# Results table: mean nearest-neighbour distance, shear modulus and elastic constant C11 of crystals of space group I4/mmm

Calculated with MACE-MPA-0 in MACE, the mean nearest-neighbour distance, shear modulus and elastic constant C11 of 15 crystals of space group I4/mmm are collected in the table below.

```
crystal	mean nearest-neighbour distance (Å)	shear modulus (GPa)	C11 (GPa)
Ti3Mo2N5	2.115	96	471.8
Hf2Mo3N5	2.166	94	443.5
Zr3Hf2N5	2.265	126	420.6
Y2AgO4	2.193	43	320.2
LiNi8	2.470	76	294.5
V7Mn	2.550	59	273.4
Fe2Pd3Pt2	2.670	56	264.2
NbAl5Ni2	2.494	93	244.6
NbSi2	2.687	101	219.7
Zn2AlCu5	2.599	40	141.5
Ti4CdP4S	2.428	20	84.7
Sr5Se4O	2.881	30	82.1
Ba2HfTe4	3.011	18	75.8
Cs2Rb2Br2O	2.984	6	27.1
Rb2K2Br2O	2.914	8	25.7
```

Mean nearest-neighbour distance ranges from 2.115 Å for Ti3Mo2N5 up to 3.011 Å for Ba2HfTe4. Where mean nearest-neighbour distance is larger, elastic constant C11 is usually lower. Compare Fe2Pd3Pt2 with Ti4CdP4S. The mean nearest-neighbour distance of Fe2Pd3Pt2 is larger (2.670 Å against 2.428 Å), yet its elastic constant C11 (264.2 GPa) is higher than that of Ti4CdP4S (84.7 GPa).